The following table gives the elastic constant C33 and density for 9 crystals that contain aluminium. These values come from PBEsol calculations carried out in the unnamed code.

```
crystal      structure  C33 (GPa)  density (g/cm³)
Al3Sb2As          P3m1        121              4.1
Al3In2AsP4         R3m        143              3.7
BeAl2SiP4        I-42m        151              2.4
Sc2Al4FeGe2     I4/mmm        201              4.4
Al2GaInO6        P-6m2        285              5.1
TaAl6W          P4/mmm        288              7.2
LaYAl2O6        P4/mmm        376              6.1
Ta3Al4C6          R-3m        429              8.3
NbAl2W5          P-4m2        483             14.3
```

The highest density in the set belongs to NbAl2W5, at 14.3 g/cm³, while BeAl2SiP4 has the lowest density, at 2.4 g/cm³. The density mostly increases together with the elastic constant C33. The trend does not hold for BeAl2SiP4 and Al3Sb2As. Although the elastic constant C33 of BeAl2SiP4 is higher (151 GPa compared with 121 GPa), its density is lower, at 2.4 g/cm³ against 4.1 g/cm³.